# Calculated shear modulus and bulk modulus for a set of crystals of space group C2/m

Listed below are 8 crystals of space group C2/m together with their shear modulus and bulk modulus. These quantities were computed with PET-OMAD-S, and the calculations were run in UPET.

| crystal | shear modulus (GPa) | bulk modulus (GPa) |
|---|---|---|
| Ta3Nb4N7 | 113.63 | 299 |
| Ti7NbN8 | 156.63 | 277 |
| Hf3Nb2N5 | 138.37 | 253 |
| Sc5GaN6 | 139.57 | 194 |
| YSc4N5 | 148.55 | 191 |
| NaTlSb2Se4 | 19.74 | 38 |
| NaTlSb2S4 | 18.85 | 38 |
| NaTlSb2Te4 | 17.08 | 32 |

Of all the entries, Ta3Nb4N7 shows the highest bulk modulus (299 GPa), while NaTlSb2Te4 shows the lowest bulk modulus (32 GPa). A higher shear modulus is, for the most part, accompanied by a higher bulk modulus. One deviation concerns YSc4N5 and Ta3Nb4N7. The shear modulus is higher for YSc4N5, at 148.55 GPa against 113.63 GPa, but the bulk modulus of YSc4N5, 191 GPa, is lower than that of Ta3Nb4N7, 299 GPa. On average, the bulk modulus is 36 GPa for the 3 crystals that contain sodium and 243 GPa for the others.